## Minimum direct gaps across a set of crystals that contain rubidium

For this exercise we calculated the minimum direct gaps of 7 crystals that contain rubidium with PBEsol+D3, using GPAW 26.7.0, and collected the results in the table. Each crystal structure was first relaxed with r2SCAN, and the calculations started from these geometries. The column with the mean atomic mass comes straight from the formula, not from the calculations.

```
crystal             mean atomic mass (u)  minimum direct gap (eV)
RbZn2BH2O3 (R32)                      31                      4.2
RbZn2BO3F2 (R32)                      35                      3.9
RbSrCO3F (P-6m2)                      36                      4.2
RbZn2BCl2O3 (R32)                     38                      4.2
RbZn2BBr2O3 (R32)                     48                      3.8
Rb2LaAgCl6 (Fm-3m)                    63                      3.6
RbAgO (I4/mmm)                        70                      1.5
```

Split the table into the 4 crystals that contain boron and the rest. The mean minimum direct gap is 4.0 eV in the first group and 3.1 eV in the second. In most cases, the crystal with the higher mean atomic mass has the smaller minimum direct gap. The tendency does not hold for RbZn2BCl2O3 and RbZn2BO3F2. The mean atomic mass of RbZn2BCl2O3 is higher, 38 u against 35 u, but its minimum direct gap, 4.2 eV, is larger than that of RbZn2BO3F2, 3.9 eV.